Overview of the calculated elastic constant C12, density and longitudinal speed of sound of crystals of space group R3m that contain oxygen

The table collects the calculated elastic constant C12, density and longitudinal speed of sound of 10 crystals of space group R3m that contain oxygen, obtained with rigid-ion Morse as implemented in LAMMPS.

| crystal | C12 (GPa) | density (g/cm³) | longitudinal speed of sound (km/s) |
|---|---|---|---|
| MgCoO2 | 95.90 | 3.964 | 6.4 |
| Mg3Zn4O7 | 112.05 | 4.470 | 6.4 |
| Mg2Zn3O5 | 112.81 | 4.557 | 6.4 |
| Mg2Zn5O7 | 115.69 | 4.907 | 6.2 |
| MgZn4O5 | 118.07 | 5.173 | 6.1 |
| CaMgFe4O8 | 125.61 | 4.500 | 7.5 |
| CaZnFe4O8 | 130.47 | 4.971 | 7.3 |
| Mg3Al2O6 | 184.40 | 3.213 | 8.2 |
| MgSc2O4 | 197.68 | 3.374 | 8.3 |
| Sc2ZnO4 | 205.14 | 4.197 | 7.6 |

The highest density in the table is found for MgZn4O5 (5.173 g/cm³), and the lowest density for Mg3Al2O6 (3.213 g/cm³). Across the table, a higher longitudinal speed of sound mostly coincides with a lower density. One deviation is seen for CaMgFe4O8 compared with MgCoO2: the longitudinal speed of sound is higher for CaMgFe4O8 (7.5 km/s) than for MgCoO2 (6.4 km/s), whereas the density of CaMgFe4O8 (4.500 g/cm³) is higher than that of MgCoO2 (3.964 g/cm³). Averaged over the 6 crystals that contain zinc, the density is 4.713 g/cm³. For the other crystals, the average is 3.763 g/cm³.